**Computed lattice parameter c, transverse speed of sound, elastic constant C13 and elastic constant C33 of crystals of space group R-3m**

The following table gives the lattice parameter c, transverse speed of sound, elastic constant C13 and elastic constant C33 of 6 crystals of space group R-3m. The values are results of PBE+D3(BJ) calculations carried out in CP2K.

```json
[
  {"crystal": "RbKSn2O3", "c (Å)": 14.3363, "transverse speed of sound (km/s)": 2.1, "C13 (GPa)": 4.80, "C33 (GPa)": 57},
  {"crystal": "BaHgO2", "c (Å)": 19.6280, "transverse speed of sound (km/s)": 1.3, "C13 (GPa)": 39.14, "C33 (GPa)": 135},
  {"crystal": "CsBiO2", "c (Å)": 20.5366, "transverse speed of sound (km/s)": 2.2, "C13 (GPa)": 39.48, "C33 (GPa)": 115},
  {"crystal": "RbBiO2", "c (Å)": 19.6416, "transverse speed of sound (km/s)": 2.3, "C13 (GPa)": 40.89, "C33 (GPa)": 113},
  {"crystal": "KBiO2", "c (Å)": 18.7477, "transverse speed of sound (km/s)": 2.5, "C13 (GPa)": 41.00, "C33 (GPa)": 108},
  {"crystal": "AgAsS2", "c (Å)": 18.7066, "transverse speed of sound (km/s)": 2.3, "C13 (GPa)": 64.67, "C33 (GPa)": 103}
]
```

On the whole, the elastic constant C13 is higher where the transverse speed of sound is higher. The tendency fails for RbKSn2O3 relative to BaHgO2: the transverse speed of sound is higher for RbKSn2O3 (2.1 km/s, as against 1.3 km/s), whereas the elastic constant C13 is lower (4.80 GPa, as against 39.14 GPa).

Down the group the transverse speed of sound falls at each step: KBiO2 2.5 km/s, RbBiO2 2.3 km/s, CsBiO2 2.2 km/s. The highest transverse speed of sound belongs to KBiO2 (2.5 km/s) and the lowest to BaHgO2 (1.3 km/s). For the 3 crystals that contain bismuth, the mean transverse speed of sound comes to 2.3 km/s. The remaining crystals average 1.9 km/s.